### Crystals that contain niobium: densities of states near the Fermi level

For 16 crystals that contain niobium, the table gives densities of states near the Fermi level. The values come from MS2 calculations that I run in VASP. These values use structures that I first relax with PBEsol. No calculation goes into the mean atomic mass. The formula fixes it.

\begin{tabular}{lrrr}
\hline
crystal & structure & mean atomic mass (u) & DOS within 0.2 eV of the Fermi level (states/eV per atom) \\
\hline
TiNbO4 & Cmmm & 34.13 & 0.543 \\
NbO2 & rutile & 41.63 & 0.472 \\
TiNbSi4 & Amm2 & 42.19 & 0.394 \\
HfNbO4 & P-4m2 & 55.90 & 0.677 \\
NbInS4 & R-3m & 55.99 & 0.464 \\
TiNbSi2Ge2 & F222 & 57.03 & 0.271 \\
Nb4N3 & I4/mmm & 59.09 & 0.397 \\
TiTaNbC3 & I4mm & 59.63 & 0.310 \\
TiNb2C & P6\_3/mmc & 61.42 & 1.093 \\
NbCo4Mo & F-43m & 70.76 & 1.583 \\
ZrNb2C & P6\_3/mmc & 72.26 & 0.969 \\
Zr2NbV2Re & C2/m & 93.91 & 1.062 \\
NbWMo5 & Fmm2 & 108.07 & 0.502 \\
Nb3Os & Pm-3n & 117.24 & 0.629 \\
BaNbMnBi2 & I-4m2 & 140.63 & 0.494 \\
Nb2W5 & C2/m & 157.86 & 0.415 \\
\hline
\end{tabular}

The density of states near the Fermi level ranges from 0.271 states/eV per atom for TiNbSi2Ge2 up to 1.583 states/eV per atom for NbCo4Mo. Between the mean atomic mass and the density of states near the Fermi level, this table shows no clear relation.